# Calculated density and volume per atom of crystals of space group P2/m

For 13 crystals of space group P2/m, the table gives the density and volume per atom as calculated with PBE+D3(BJ) in the unnamed code. We take the mean atomic mass from the formula, so it does not depend on the calculations.

| crystal | density (g/cm³) | mean atomic mass (u) | volume per atom (Å³) |
|---|---|---|---|
| CaCdBr4 | 4.29 | 78.7 | 30.43 |
| TaPBr8 | 4.89 | 85.1 | 28.89 |
| Ga4Se3S3 | 4.97 | 61.2 | 20.45 |
| TaAsBr8 | 5.00 | 89.5 | 29.75 |
| CoNiO4 | 5.01 | 30.3 | 10.03 |
| SnSeS | 5.28 | 76.6 | 24.11 |
| ZrSnSe4 | 5.78 | 87.6 | 25.18 |
| Sb2TeSeS | 5.91 | 96.4 | 27.10 |
| ZrHfTe2Se2 | 7.10 | 113.8 | 26.62 |
| TaPtS4 | 7.30 | 84.0 | 19.13 |
| NbPtSe4 | 7.82 | 100.6 | 21.38 |
| PdPtSe4 | 8.74 | 102.9 | 19.55 |
| PtTeS | 9.27 | 118.2 | 21.19 |

The density ranges from 4.29 g/cm³ for CaCdBr4 to 9.27 g/cm³ for PtTeS. The mean atomic mass and the density follow a common tendency, with a higher mean atomic mass generally going with a higher density. Compared with CoNiO4, CaCdBr4 has a higher mean atomic mass (78.7 u against 30.3 u) but a lower density (4.29 g/cm³ against 5.01 g/cm³), contrary to the trend. Although the atoms of CaCdBr4 are heavier, it is the less dense of the two because they take up more room, with a volume per atom of 30.43 Å³ against 10.03 Å³ for CoNiO4. Since density is the mean atomic mass divided by the volume per atom, this difference in volume accounts for the result. Although the mean atomic mass of TaPBr8 (85.1 u) is close to that of TaPtS4 (84.0 u), the two differ clearly in density, with 4.89 g/cm³ and 7.30 g/cm³.